Given: the volume per atom, net spin moment per atom and formation energy of 14 crystals that contain antimony, as calculated with PBE+U in VASP 6.6.1. The formula alone fixes the mean atomic mass, so it is not a result of the calculations.

\begin{tabular}{lrrrr}
\hline
crystal & volume per atom (Å³) & mean atomic mass (u) & net moment per atom (μB) & formation energy (eV/atom) \\
\hline
Li6Fe5SbO12 (C2) & 10.6 & 26.44 & 0.2 & -1.960 \\
NiSb2F12 (I-42d) & 16.1 & 35.35 & 0.1 & -2.556 \\
V3SbO6 (R3) & 11.7 & 37.06 & 0.2 & -2.187 \\
NbVSbO6 (P-1) & 12.8 & 40.18 & 0.1 & -2.502 \\
MnCuSbO4 (Pnma) & 13.8 & 43.46 & 0.7 & -1.486 \\
Rb2Cr2Sb2O7 (C2/m) & 20.7 & 48.50 & 0.0 & -1.887 \\
FeSb2O4 (P4\_2/mbc) & 16.7 & 51.91 & 0.0 & -1.712 \\
Lu3V2Sb3O14 (C2) & 12.3 & 55.28 & 0.0 & -2.731 \\
Ni3Bi2SbO9 (C2/m) & 12.7 & 57.32 & 0.3 & -1.363 \\
LiEuSb (Pnma) & 27.0 & 93.55 & 2.3 & -0.959 \\
Gd3Ni8Sb4 (Fm-3m) & 17.0 & 95.22 & 1.5 & -0.469 \\
Na3Gd3ZnSb4 (Cmc2\_1) & 28.6 & 99.38 & 0.7 & -0.648 \\
EuPd2Sb2 (P4/nmm) & 23.7 & 121.66 & 0.0 & -0.779 \\
Gd5Cd2Sb6 (Pbam) & 29.2 & 133.97 & 2.8 & -0.795 \\
\hline
\end{tabular}

The volume per atom ranges from 10.6 Å³ for Li6Fe5SbO12 to 29.2 Å³ for Gd5Cd2Sb6. Where the volume per atom is larger, the mean atomic mass tends to be higher as well.

Compare NiSb2F12 and Lu3V2Sb3O14: NiSb2F12 has the larger volume per atom (16.1 Å³, 12.3 Å³), but the lower mean atomic mass (35.35 u, 55.28 u). The tendency fails for Rb2Cr2Sb2O7 and Ni3Bi2SbO9 too. With 20.7 Å³ against 12.7 Å³, the volume per atom of Rb2Cr2Sb2O7 is larger, yet its mean atomic mass, 48.50 u, is lower than the 57.32 u found for Ni3Bi2SbO9. With almost equal volume per atom, 16.7 Å³ for FeSb2O4 and 17.0 Å³ for Gd3Ni8Sb4, the two still differ clearly in mean atomic mass, 51.91 u against 95.22 u. Whether all these crystals can be made is not shown by such calculations, and some of them exist only on paper.